What follows is a table of minimum optical phonon frequency, longitudinal speed of sound, shear modulus and maximum zone-centre phonon frequency without LO shift for 17 crystals that contain oxygen, computed with MACE at the MACE-MPA-0 level.

```
crystal,min. optical phonon at Γ (cm⁻¹),longitudinal speed of sound (km/s),shear modulus (GPa),"max. phonon at Γ, no LO shift (cm⁻¹)"
BaSc2Si2O8 (P-3c1),35,5.689,24.9,1063.06
MgAs2O6 (C2/m),93,5.121,37.1,912.59
Si2GeSnO8 (Immm),138,8.768,138.5,873.58
NbVO4 (Imm2),48,6.878,19.8,866.80
Zn2AgBO4 (I-42m),86,5.946,49.7,828.12
BaSrHf2O6 (Fm-3m),-118,6.158,98.7,794.11
TiSiSn2O8 (P-1),67,7.840,110.7,781.15
K2ZrRuO6 (Fm-3m),136,7.294,74.7,774.89
Zr3Sn2Pb5O15 (R3m),-58,4.545,38.7,741.35
Ba2TaRuO6 (Fm-3m),116,5.700,69.1,721.30
Cd4SiGeSn2O12 (R-3),27,6.228,79.2,716.55
ScSbO4 (Cmmm),127,7.252,84.1,714.15
TiNbIr2O8 (Cmmm),-129,6.364,73.3,681.93
LaMg2SbO6 (R-3),101,6.759,74.2,676.54
LiSnNO (Pca2_1),95,4.836,36.4,648.74
Mg2ZnCdO4 (P4/mmm),100,6.590,68.7,535.33
Au2PtSnO4 (P-3m1),31,3.462,16.3,492.83
```

The longitudinal speed of sound is highest for Si2GeSnO8, with 8.768 km/s, and lowest for Au2PtSnO4, with 3.462 km/s. The longitudinal speeds of sound and shear moduli in the table broadly rise together, so that a crystal with a higher longitudinal speed of sound usually also has a higher shear modulus.

Set against Ba2TaRuO6, NbVO4 breaks the pattern: with 6.878 km/s its longitudinal speed of sound is higher than the 5.700 km/s of Ba2TaRuO6, but with 19.8 GPa its shear modulus is lower than the 69.1 GPa of Ba2TaRuO6. Although the longitudinal speed of sound of NbVO4 is close to that of LaMg2SbO6, at 6.878 km/s compared with 6.759 km/s, the two crystals have clearly different shear moduli, 19.8 GPa for NbVO4 and 74.2 GPa for LaMg2SbO6. Taken together, the 4 crystals in the table that contain silicon reach a mean longitudinal speed of sound of 7.131 km/s, while the others average 5.916 km/s.

Readers of the phonon tables should take any negative frequency to mean an imaginary frequency, and a structure that shows one is not stable in the form in which it was computed.